## Minimum optical phonon frequency, Young's modulus and elastic constant C11 of crystals that contain zinc

This table covers 18 crystals that contain zinc. Their minimum optical phonon frequency, Young's modulus and elastic constant C11 were calculated in SevenNet at the SevenNet-0+D3(BJ) level.

| crystal | min. optical phonon at Γ (cm⁻¹) | Young's modulus (GPa) | C11 (GPa) |
|---|---|---|---|
| Zn5Hg2Te6S (R3m) | 11.22 | 31 | 63.13 |
| Mg2Zn3Cd2Te7 (R3m) | 16.23 | 32 | 62.48 |
| ZnBeCdTe3 (P3m1) | 26.47 | 33 | 63.77 |
| MgZnCd2Se4 (P3m1) | 26.10 | 35 | 65.81 |
| ZnSnO2 (I4mm) | 124.69 | 46 | 105.15 |
| Zn2Cd2SeS3 (R3m) | 18.92 | 48 | 89.76 |
| Zn4TeSe3 (P3m1) | 33.96 | 51 | 86.81 |
| Zn4TeSeS2 (P3m1) | 34.01 | 53 | 92.99 |
| Zn2HgO3 (R3) | 38.93 | 69 | 134.10 |
| MgZn6O7 (R3m) | 41.16 | 100 | 201.40 |
| MgZnF4 (P-42_1m) | 71.10 | 106 | 125.19 |
| Zn2GeSnO6 (R3) | 111.50 | 108 | 292.32 |
| HfZn2O4 (spinel) | 104.77 | 117 | 197.99 |
| MgZnSn2O6 (R3) | 124.52 | 148 | 267.52 |
| MgZnCo4O8 (F-43m) | 147.35 | 152 | 324.80 |
| MgZnGa4O8 (F-43m) | 117.25 | 175 | 221.00 |
| ZnGeN2 (R3m) | 127.25 | 175 | 265.95 |
| MgZnAl4O8 (F-43m) | 192.35 | 233 | 263.36 |

Of all entries, MgZnAl4O8 has the highest Young's modulus, at 233 GPa, and Zn5Hg2Te6S the lowest, at 31 GPa. Looking across the table, Young's modulus and elastic constant C11 mostly move together, a higher Young's modulus usually meaning a higher elastic constant C11. MgZnGa4O8 runs against this trend: its Young's modulus is higher than that of Zn2GeSnO6 (175 GPa against 108 GPa), yet its elastic constant C11, at 221.00 GPa, is lower than the 292.32 GPa of Zn2GeSnO6.